### Calculated maximum zone-centre phonon frequency without LO shift, bulk modulus, density and Poisson's ratio of crystals of three elements

Calculations with EAM in LAMMPS 22 Jul 2025 were carried out for 15 crystals of three elements. The table gives the resulting maximum zone-centre phonon frequency without LO shift, bulk modulus, density and Poisson's ratio.

```
crystal    structure  max. phonon at Γ, no LO shift (cm⁻¹)  bulk modulus (GPa)  density (g/cm³)  Poisson's ratio
Fe6CoPt         Amm2                                 326.4               210.1            10.64           0.3215
CoNiPt          I4mm                                 272.6               192.5            14.40           0.3665
FePdPt2         Pmmm                                 214.6               255.1            16.60           0.3800
Co3Cu3Pt2       P4mm                                 278.0               173.8            13.27           0.3640
Fe2NiCu2        Immm                                 272.8               134.7             8.47           0.3575
FeAuPt2       P4/mmm                                 196.6               245.0            18.57           0.3779
CoNiCu2        I-4m2                                 301.2               145.7             8.93           0.2980
Ti2CuAg         P3m1                                 270.9               105.1             6.71           0.3549
CoCuAg2         P2/m                                 231.8               135.3             9.62           0.3568
Fe2Ni9Pt      P4/mmm                                 309.4               176.2            10.35           0.3229
FeCoPd          I4mm                                 259.0               165.3             9.70           0.3756
Fe2CoPd         P2/m                                 277.1               157.3             9.29           0.3652
AgPtMo2         Pmm2                                 198.2               138.6            12.32           0.3931
Fe3Co2Ni7       Pmm2                                 310.8               159.5             8.65           0.3190
Ni2PdPt         P4mm                                 270.7               189.7            13.60           0.3622
```

Of the crystals in the table, AgPtMo2 has the highest Poisson's ratio (0.3931) and CoNiCu2 the lowest (0.2980). Crystals with a higher maximum zone-centre phonon frequency without LO shift tend to have a lower Poisson's ratio.

The tendency does not hold for CoNiPt and CoCuAg2. Although the maximum zone-centre phonon frequency without LO shift of CoNiPt is higher (272.6 cm⁻¹, compared with 231.8 cm⁻¹), its Poisson's ratio of 0.3665 is higher than the 0.3568 of CoCuAg2. The comparison of Co3Cu3Pt2 with Ti2CuAg gives one more exception. Co3Cu3Pt2 has the higher maximum zone-centre phonon frequency without LO shift (278.0 cm⁻¹, against 270.9 cm⁻¹ for Ti2CuAg), while its Poisson's ratio of 0.3640 is nonetheless higher than the 0.3549 found for Ti2CuAg. For the 6 entries that contain nickel, the Poisson's ratio averages 0.3377. The remaining entries average 0.3654.